Below are the maximum atomic spin moment, change in volume per atom and distance to the site's neighbours for 15 point defects in crystals that contain cobalt, calculated with PBEsol as implemented in VASP 6.6.1.

| crystal | crystal structure | defect | max. spin moment of an atom (μB) | change in volume (%) | mean distance to neighbours (Å) |
|---|---|---|---|---|---|
| EuMnCoAs2 | I-4m2 | 25% Ge | 6.469 | −0.375 | 2.3245 |
| NaCoF4 | Cmmm | 6.25% O | 3.083 | −0.634 | 1.6169 |
| Fe3Co | Pmma | 12.5% Ni | 2.625 | 0.075 | 2.4417 |
| Fe2CoNi2 | I4mm | 25% Al | 2.288 | 1.630 | 2.5093 |
| AlCo | CsCl type | Cr-doped, cell of 32 atoms | 1.995 | 0.041 | 2.4366 |
| Co2Pd | CdI2 type | 5.56% Ga, −1% biaxial strain in the (0001) plane | 1.722 | 0.282 | 2.5816 |
| Co7Ir3 | P3m1 | 14.3% Ni | 1.679 | 0.123 | 2.5599 |
| Co2NiCu2 | P3m1 | 25% Li | 1.632 | 0.879 | 2.5329 |
| YCo5 | P6/mmm | 6.67% Ni | 1.485 | 0.039 | 2.3948 |
| ZnCoO3 | R-3 | Ni-doped, cell of 40 atoms | 0.674 | −1.314 | 1.9327 |
| Co3Ni3Sb2 | P4mm | 16.7% Cu | 0.642 | 0.787 | 2.6013 |
| Al4Co2NiIr | P4/mmm | Zn-doped, cell of 32 atoms | 0.487 | 1.278 | 2.6928 |
| Nb3Co3Si2Ge | P-6 | 16.7% Ga | 0.404 | 0.700 | 2.5496 |
| Al2CoAg | P4/mmm | 25% Ni, −3% biaxial strain in the (001) plane | 0.359 | 0.479 | 2.4452 |
| Al2CoIr | P4/mmm | 25% Ga | 0.260 | 0.520 | 2.6977 |

Al2CoIr with 25% Ga has the largest distance to the site's neighbours in the table at 2.6977 Å, while NaCoF4 with 6.25% O has the smallest at 1.6169 Å. On the whole, a larger change in volume per atom goes along with a larger distance to the site's neighbours in this set. This does not hold for Fe2CoNi2 with 25% Al and Al2CoIr with 25% Ga: the change in volume per atom of Fe2CoNi2 with 25% Al is larger (1.630 % compared with 0.520 %), but its distance to the site's neighbours is smaller, 2.5093 Å against 2.6977 Å. Splitting the table, the 3 crystals that contain iridium come to a mean distance to the site's neighbours of 2.6501 Å, and the others to 2.3639 Å.